# Table of ionisation energy and band gap for films that contain oxygen

The table lists the ionisation energy and band gap of 10 films that contain oxygen, calculated with LDA in GPAW. All calculations used structures relaxed beforehand with r2SCAN.

| crystal | crystal structure | film | ionisation energy (eV) | band gap (eV) |
|---|---|---|---|---|
| CsClO4(001) | F-43m | 8.1 Å | 7.33 | 5.5 |
| HfO2(001) | P4_2/mnm | 9.6 Å | 6.29 | 3.9 |
| MgHf2O5(001) | Cmcm | 15.5 Å | 5.75 | 3.6 |
| ZrHfO4(010) | Pmmn | 3.6 Å | 6.62 | 3.5 |
| Ga2O3(0001) | R-3c | 9.0 Å | 7.05 | 2.8 |
| BaTeO3(001) | P2_1/m | 20.3 Å | 5.36 | 2.7 |
| ZnO(110) | zinc blende | 8.0 Å | 6.25 | 1.2 |
| Na3BiO4(010) | P2/c | 13.4 Å | 5.06 | 1.0 |
| Zn2AgBO4(100) | I-42m | 7.1 Å | 6.78 | 0.7 |
| PbO2(010) | Pbcn | 11.9 Å | 7.31 | 0.2 |

The values of ionisation energy scatter without a clear dependence on band gap. Na3BiO4(010) sits at the bottom of the ionisation energy range with 5.06 eV, and CsClO4(001) at the top with 7.33 eV.